## Comparison of distance to the site's neighbours and change in volume per atom across point defects in crystals that contain selenium

Calculations with SevenNet-l3i5+D3(BJ) in SevenNet gave the distance to the site's neighbours and change in volume per atom of the 10 point defects in crystals that contain selenium shown below.

```
crystal      crystal structure                                         defect  mean distance to neighbours (Å)  change in volume (%)
Mo2Se3S                   P3m1                     Sb-doped, cell of 36 atoms                            2.708                 1.382
GaCuSe2                  I-42d                                       6.25% Tl                            2.667                 1.022
Zn5SeS4                    R3m                                       6.25% Cl                            2.555                 0.869
Ga2In2TeSe3               P3m1                      I-doped, cell of 32 atoms                            2.817                 0.076
BiSbTe2Se                  R3m                                       14.3% Sn                            3.093                -0.043
W2Mo2Se7S                   Pm                     As-doped, cell of 24 atoms                            2.542                -0.194
GaIn3Te2Se2               P3m1                     Ge-doped, cell of 32 atoms                            2.615                -0.925
GaIn3TeSe3                P3m1                     As-doped, cell of 32 atoms                            2.440                -1.491
InSe                  P6_3/mmc                     Ru-doped, cell of 32 atoms                            2.448                -1.913
SiSe2                     Ibam  25% Al, +1% biaxial strain in the (100) plane                            2.399                -6.109
```

BiSbTe2Se with 14.3% Sn shows the largest distance to the site's neighbours of the set, 3.093 Å, and SiSe2 with 25% Al the smallest, 2.399 Å. Where the distance to the site's neighbours is larger, the change in volume per atom is mostly larger too. BiSbTe2Se with 14.3% Sn and GaCuSe2 with 6.25% Tl depart from this. BiSbTe2Se with 14.3% Sn has the larger distance to the site's neighbours (3.093 Å against 2.667 Å), yet its change in volume per atom is smaller (-0.043 % against 1.022 %). Crystals that contain tellurium, 4 in number, show a mean distance to the site's neighbours of 2.741 Å, while the others show 2.553 Å.